### Crystals of two elements: band gap and effective hole mass

This table covers band gap and effective hole mass for 9 crystals of two elements. The numbers come from calculations. They were run in GPAW 26.7.0 with GLLB-SC. These calculations used fixed structures. They had been relaxed earlier with r2SCAN. The atomic mass column needs no calculation. The formula fixes it.

| crystal | structure | mean atomic mass (u) | band gap (eV) | hole mass (mₑ) |
|---|---|---|---|---|
| Si9C | I-4 | 26.5 | 1.4 | 0.371 |
| SnTe | P6_3/mmc | 123.2 | 0.9 | 0.116 |
| AlN | wurtzite | 20.5 | 6.5 | 0.758 |
| As2O3 | Fdd2 | 39.6 | 5.8 | 1.417 |
| CaBr2 | rutile | 66.6 | 8.0 | 1.885 |
| Hf3N4 | Fd-3m | 84.5 | 2.4 | 0.704 |
| AuF | I4_1/amd | 108.0 | 1.2 | 0.594 |
| SnO2 | rutile | 50.2 | 3.1 | 1.677 |
| SnO2 | P4_2/nmc | 50.2 | 2.9 | 1.399 |

The band gap and the effective hole mass tend to rise together. A larger band gap usually comes with a larger effective hole mass. Some crystals may not follow. Not every pair fits. AlN has the larger band gap, 6.5 eV compared with 3.1 eV for SnO2 (rutile). Its effective hole mass, 0.758 mₑ, is smaller than the 1.677 mₑ of SnO2 (rutile). The top value of the effective hole mass belongs to CaBr2: 1.885 mₑ. The bottom value belongs to SnTe: 0.116 mₑ.